**Table of surface energy, electron affinity, ionisation energy and band gap for films with (110) faces**

For 14 films with (110) faces, the table gives the surface energy, electron affinity, ionisation energy and band gap as calculated with PBE in VASP.

```
crystal         crystal structure    film  surface energy (J/m²)  electron affinity (eV)  ionisation energy (eV)  band gap (eV)
Mg2ZnCdO4(110)               P4mm   4.4 Å                    0.6                     3.7                    5.11           1.37
Ga2O3(110)                   C2/m   9.0 Å                    1.3                     5.0                    6.85           1.81
CsTlICl(110)                 P4mm  10.5 Å                    0.1                     2.1                    5.02           2.92
CdO(110)              zinc blende   7.3 Å                    0.7                     5.1                    5.73           0.68
NaS2(110)                   I-42d  10.3 Å                    0.2                     3.6                    5.43           1.84
CsTlBrCl(110)                P4mm  13.7 Å                    0.1                     1.8                    5.17           3.33
Li3As(110)                  Fm-3m  19.5 Å                    0.7                     2.7                    3.93           1.19
InSb(110)             zinc blende  18.8 Å                    0.4                     4.3                    4.50           0.25
LiInTe2(110)                I-42d   4.6 Å                    0.2                     3.9                    5.57           1.69
MgO(110)                rock salt  16.5 Å                    2.2                     2.6                    4.66           2.10
LaH3(110)                   Fm-3m  11.8 Å                    0.7                     1.9                    2.70           0.84
CdSe(110)             zinc blende  13.1 Å                    0.3                     4.6                    5.70           1.12
LiH(110)                rock salt   4.2 Å                    0.8                     1.4                    4.02           2.67
TiO2(110)                  rutile  13.1 Å                    0.3                     5.3                    7.36           2.08
```

In most cases, a crystal with a higher ionisation energy also has a larger electron affinity. The tendency does not hold for CsTlBrCl(110) and Li3As(110): CsTlBrCl(110) has the higher ionisation energy, 5.17 eV against 3.93 eV, but a smaller electron affinity, 1.8 eV against 2.7 eV. Compare NaS2(110) and InSb(110) as well. The ionisation energy of NaS2(110) (5.43 eV) is higher than that of InSb(110) (4.50 eV), while the electron affinity of NaS2(110) is smaller, with 3.6 eV against 4.3 eV. The 5 crystals that contain oxygen have a mean ionisation energy of 5.94 eV. For the others, the mean is 4.67 eV. The ionisation energy ranges from 2.70 eV for LaH3(110) to 7.36 eV for TiO2(110).